### Films that contain tellurium: mean nearest-neighbour distance and surface energy

The table lists 9 films that contain tellurium with their mean nearest-neighbour distance and surface energy. All values were calculated with CHGNet 0.3.0 in the chgnet package.

```
crystal	crystal structure	film	mean nearest-neighbour distance (Å)	surface energy (J/m²)
GaAuTeS(11-20)	R3m	8.5 Å	2.40	-0.13
ZnHgTeSe(11-20)	R3m	6.6 Å	2.57	0.08
MgCdTe2(11-20)	R3m	4.6 Å	2.73	0.15
Mg5Te3Se2(100)	C2/m	13.7 Å	2.78	0.15
AlCuTe2(110)	I-42d	6.4 Å	2.54	0.15
PdTe2(10-10)	CdI2 type	17.6 Å	2.71	0.16
SnPbTeSe(11-20)	R3m	6.6 Å	2.90	0.17
Zn2BeTeSe2(11-20)	P3m1	4.0 Å	2.31	0.23
NiTe(10-10)	NiAs type	10.3 Å	2.60	0.32
```

For these crystals, the surface energy and the mean nearest-neighbour distance do not seem to be related. The surface energy ranges from -0.13 J/m² for GaAuTeS(11-20) to 0.32 J/m² for NiTe(10-10).